# Crystals that contain sulfur: density, band gap and effective electron mass

Density, band gap and effective electron mass, calculated with r2SCAN+D4 in the unnamed code, for 9 crystals that contain sulfur. Values are below.

```
crystal,structure,density (g/cm³),band gap (eV),electron mass (mₑ)
Mg6SeS5,P-62m,2.968,3.885,0.419
Be2GaCuS4,I-42m,3.572,2.486,0.506
Zn2GaAgS4,I-42m,4.474,2.086,0.190
Al2SeS,P-6m2,2.913,1.606,0.522
GaInS2,P6_3mc,4.292,1.507,0.203
InAg2BS4,I-4,4.878,1.504,0.202
Zn8TeSe3S4,Pm,4.896,1.308,0.161
ZnGaCuS3,Cm,4.359,1.013,0.188
In6TeSe2S3,Cm,5.043,0.961,0.151
```

As effective electron mass goes up, density mostly goes down. A few rows do not fit. Not all pairs follow. For InAg2BS4, effective electron mass is 0.202 mₑ and density is 4.878 g/cm³. For ZnGaCuS3, effective electron mass is 0.188 mₑ and density is 4.359 g/cm³. So the larger effective electron mass comes with the higher density here. Effective electron mass runs from 0.151 mₑ for In6TeSe2S3 up to 0.522 mₑ for Al2SeS. 3 crystals contain zinc. Their mean effective electron mass is 0.180 mₑ. The others average 0.334 mₑ.